Crystals that contain cadmium, minimum optical phonon frequency and mean nearest-neighbour distance

Calculated minimum optical phonon frequency and mean nearest-neighbour distance of 11 crystals that contain cadmium are given below. Method: PBEsol. Program: unnamed code.

```
crystal             min. optical phonon at Γ (cm⁻¹)  mean nearest-neighbour distance (Å)
BeCd2Se3 (Cc)                                    41                                2.361
Cd3Br2Cl2F2 (Fmmm)                              -32                                2.366
ZnCd2Se3 (P3m1)                                  31                                2.535
Ca3CdO4 (P4/mmm)                                 99                                2.348
ZnCd2Te3 (Imm2)                                  36                                2.690
ZnCdO2 (Pmn2_1)                                  58                                2.015
TaCd2N3 (C2/m)                                 -100                                2.173
CdPd5Se (P4/mmm)                                 88                                2.591
La2CdPd2 (P4/mbm)                                53                                2.902
Cd2SeS (R3m)                                     28                                2.550
Cd4HgSe5 (Imm2)                                  24                                2.636
```

In this table, mean nearest-neighbour distance does not follow minimum optical phonon frequency in any clear way. The mean nearest-neighbour distance of La2CdPd2, 2.902 Å, is the largest in the table. That of ZnCdO2, 2.015 Å, is the smallest. Phonon frequencies are listed with imaginary values shown as negative numbers. Any negative value therefore indicates that the structure is unstable in this form.